Crystals that contain tin: minimum direct gap and volume per atom

For 9 crystals that contain tin, the minimum direct gap and volume per atom listed here were obtained from calculations with LDA, carried out in GPAW 26.7.0. Densities obtained with LDA are usually slightly too high, because the calculated volumes fall short of the measured ones by a small amount.

| crystal | structure | minimum direct gap (eV) | volume per atom (Å³) |
|---|---|---|---|
| Hf3SnO8 | P-4m2 | 2.782 | 10.73 |
| HfSnO4 | Cmmm | 2.469 | 12.00 |
| SrTiSnPbO6 | I-4 | 2.962 | 12.22 |
| Ca2ZrSnO6 | Fm-3m | 3.951 | 12.88 |
| Ba2SnO4 | I4/mmm | 3.377 | 15.78 |
| CdSnO2 | I4mm | 0.892 | 17.12 |
| NaSnP | P6_3mc | 1.263 | 24.08 |
| SiSn | C2/m | 0.367 | 25.98 |
| Sn3As4 | P-43m | 0.671 | 26.19 |

The values of volume per atom lie between 10.73 Å³, found for Hf3SnO8, and 26.19 Å³, found for Sn3As4. A tendency is apparent: the minimum direct gap is mostly smaller in those crystals where the volume per atom is larger. An exception is found in Ca2ZrSnO6 and Hf3SnO8. The volume per atom of Ca2ZrSnO6 is larger (12.88 Å³ against 10.73 Å³), but its minimum direct gap, at 3.951 eV, is larger than that of Hf3SnO8, at 2.782 eV. Averaged over the 6 crystals that contain oxygen, the volume per atom amounts to 13.46 Å³. For the others, the average is 25.42 Å³.